Crystals of space group R3: maximum atomic spin moment and volume per atom

We calculated the maximum atomic spin moment and volume per atom of 16 crystals of space group R3. The method was PBEsol, and the program was VASP.

```
crystal     max. spin moment of an atom (μB)  volume per atom (Å³)
Fe4Si3Pb                                1.50                  12.6
MnBiO3                                  4.05                  11.9
AlFeBi2O6                               3.95                  11.7
FeNiBi2O6                               1.97                  11.3
Mn3FeSi4                                0.80                  11.0
Ti3InO6                                 0.80                  11.0
FeCo6RuSi8                              0.42                  10.9
ZrMn2GeO6                               4.32                  10.9
MnFeCo6Si8                              0.46                  10.7
AlFe2SbO6                               3.59                  10.5
ZrTiCoNiO6                              2.54                  10.5
ScTiGa2O6                               0.79                  10.4
ScFe2RuO6                               3.51                  10.4
Ti2MnCuO6                               3.42                  10.1
Ni3WO6                                  1.42                   9.9
TiAlGa2O6                               0.82                   9.7
```

The volume per atom of Fe4Si3Pb is the largest in this set, at 12.6 Å³. At the other end, TiAlGa2O6 has a volume per atom of 9.7 Å³. Within this set, the maximum atomic spin moment does not follow the volume per atom in any evident way.

Splitting the table helps here. The 3 crystals that contain bismuth average 11.6 Å³ in volume per atom, and the rest average 10.7 Å³. The volume per atom of Ti3InO6 (11.0 Å³) is close to that of ZrMn2GeO6 (10.9 Å³). The maximum atomic spin moment, however, is 0.80 μB for Ti3InO6 and 4.32 μB for ZrMn2GeO6.